# Results for crystals of space group I4/mmm: mean nearest-neighbour distance and formation energy

Calculations with HSE06 in the unnamed code gave the mean nearest-neighbour distance and formation energy of 9 crystals of space group I4/mmm. These values are collected in the table. The column of mean atomic mass is not output of the calculations. It is taken from the formula.

```
crystal	mean atomic mass (u)	mean nearest-neighbour distance (Å)	formation energy (eV/atom)
TaV6	69.51	2.5836	0.01
V2Al	42.96	2.5481	-0.28
Zr3C2N	51.95	2.3130	-1.34
Ti3C2N	30.27	2.1255	-1.34
Hf3C2N	95.58	2.2898	-1.36
W3Ge4	120.29	2.6439	0.07
AlGa3P2N2	40.76	2.3390	0.27
CoPd8	101.14	2.7155	-0.21
La2NiSe4	93.20	2.6335	-1.72
```

CoPd8 has the largest mean nearest-neighbour distance in the table, at 2.7155 Å. Ti3C2N has the smallest, at 2.1255 Å. In most pairs of crystals, the one with the higher mean atomic mass also has the larger mean nearest-neighbour distance.

Hf3C2N is an exception. Its mean atomic mass is higher than that of V2Al, 95.58 u against 42.96 u. Yet its mean nearest-neighbour distance is smaller, 2.2898 Å against 2.5481 Å. One element moves down a group in the series Ti3C2N 2.1255 Å, Zr3C2N 2.3130 Å, Hf3C2N 2.2898 Å. The mean nearest-neighbour distance neither rises nor falls all the way.